Let me start with what is in the table: 10 crystals that contain arsenic and their bulk modulus, band gap and shear modulus, each value from a VASP calculation with PBEsol.

| crystal | bulk modulus (GPa) | band gap (eV) | shear modulus (GPa) |
|---|---|---|---|
| TiWAs2 (Imm2) | 174 | 0.00 | 91.7 |
| Al2In2Sb3As (Pm) | 49 | 0.00 | 23.6 |
| GaIn2SbAs2 (Cm) | 54 | 0.00 | 27.5 |
| Al4Sb3As (P3m1) | 57 | 0.25 | 29.4 |
| Al4Sb3As (P-43m) | 58 | 0.73 | 30.9 |
| GaIn2AsP2 (I-4m2) | 67 | 0.38 | 34.4 |
| Mg4AsBr3Cl2 (P-62m) | 32 | 1.98 | 10.8 |
| Mg4ZnHgAs4 (P3m1) | 60 | 0.00 | 26.4 |
| Al8Sb4As3P (C2) | 64 | 1.10 | 34.1 |
| Al3InAs2P2 (Pm) | 74 | 1.39 | 38.8 |

Sorting these crystals by band gap tells us nothing clear about their shear modulus. So with PBEsol, expect band gaps that are usually below what is measured.